For 11 crystals that contain copper I give here the Fermi velocity and density. The values come from my own calculations with r2SCAN+D3(BJ), run in the unnamed plane-wave code.

```
crystal,structure,mean Fermi velocity (×10⁵ m/s),density (g/cm³)
Cu3Sn,Fm-3m,13.073,9.3
InCuAg2,P-6m2,11.153,9.6
Cu2AgPt,I4/mmm,9.505,13.2
InCuPd2,P-6m2,7.045,10.4
Ta2CuRu,Cmmm,5.103,14.5
CuRuMo2,Cmmm,4.865,10.7
Ta2CuRu,P4mm,4.267,14.5
CuIr,R-3m,4.026,16.5
GaCuO2,I4mm,3.548,5.4
Ti2CuRu,P4/mmm,3.073,7.7
CuRuMo2,P4mm,2.738,10.6
```

The highest density in the table belongs to CuIr (16.5 g/cm³), the lowest to GaCuO2 (5.4 g/cm³). Sorting the crystals by Fermi velocity brings no clear order into their density.